### Crystals of space group P6_3mc: calculated Young's modulus, elastic constant C33 and formation energy

The table below lists the Young's modulus, elastic constant C33 and formation energy of 11 crystals of space group P6_3mc, which I calculated with r2SCAN in VASP 6.6.1.

```
crystal	Young's modulus (GPa)	C33 (GPa)	formation energy (eV/atom)
KSnSb	37	33	-0.4291
KSnAs	46	43	-0.4999
KGeSb	47	45	-0.3302
KSnP	52	49	-0.4503
HgS	40	89	-0.1930
MgS	58	102	-1.6566
AlGaInSb3	71	110	-0.2084
Ga4SbP3	123	178	-0.3933
SiGe	152	197	0.0229
AlGaInN3	229	365	-0.7289
Si2GeC3	437	548	-0.1197
```

Young's modulus and elastic constant C33 broadly move together. Most crystals with a higher Young's modulus also have a higher elastic constant C33. I find that KGeSb and HgS break the tendency. KGeSb has the higher Young's modulus (47 GPa to 40 GPa), while its elastic constant C33, 45 GPa, is lower than that of HgS, 89 GPa.